For 15 crystals that contain zirconium, we collect here the bulk modulus and Young's modulus as calculated with SevenNet-0 using SevenNet. Unlike the other columns, the mean atomic mass comes from the formula alone rather than from the calculations.

\begin{tabular}{lrrrr}
\hline
crystal & structure & bulk modulus (GPa) & Young's modulus (GPa) & mean atomic mass (u) \\
\hline
ZrTi2NiSi4 & Pm & 124.40 & 118.8 & 44.75 \\
ZrGe2O6 & P-31m & 200.96 & 257.8 & 36.94 \\
ZrHfGe2O8 & Cm & 135.35 & 109.1 & 45.25 \\
Zr4Se3S5 & Cm & 29.82 & 42.2 & 63.51 \\
Zr3HfSi4 & Pm & 140.58 & 154.9 & 70.56 \\
ZrHfN2 & C2/m & 258.32 & 281.1 & 74.43 \\
ZrSnPb2O6 & P4/mmm & 155.23 & 192.1 & 72.03 \\
Zr3NiSi4 & Pm & 140.51 & 141.8 & 55.59 \\
ZrHfTi6N8 & Amm2 & 273.31 & 323.3 & 41.81 \\
ZrTiSi2 & Pmc2\_1 & 143.54 & 171.7 & 48.82 \\
ZrHfRe2Si2 & P-62m & 198.59 & 141.3 & 116.38 \\
Ba4Zr2Hf2S11O & I4/mmm & 74.77 & 82.5 & 72.87 \\
BaSrZr2O6 & Pmm2 & 143.74 & 191.1 & 50.34 \\
ZrHfWMo3 & R3m & 199.88 & 107.5 & 123.57 \\
Zr2Hf2TiAlN6 & C2 & 265.68 & 308.1 & 58.19 \\
\hline
\end{tabular}

The highest bulk modulus in the table belongs to ZrHfTi6N8 (273.31 GPa), and the lowest to Zr4Se3S5 (29.82 GPa). Looking down the table, the crystals with a higher Young's modulus mostly show a higher bulk modulus as well. Not every crystal follows this pattern. Compare Zr3HfSi4 and ZrHfWMo3, whose Young's modulus values are 154.9 GPa and 107.5 GPa, respectively. Although the Young's modulus of Zr3HfSi4 is higher, its bulk modulus (140.58 GPa) is lower than that of ZrHfWMo3 (199.88 GPa). Of the crystals in the table, 3 contain nitrogen. Their mean bulk modulus is 265.77 GPa, against 140.61 GPa for the others.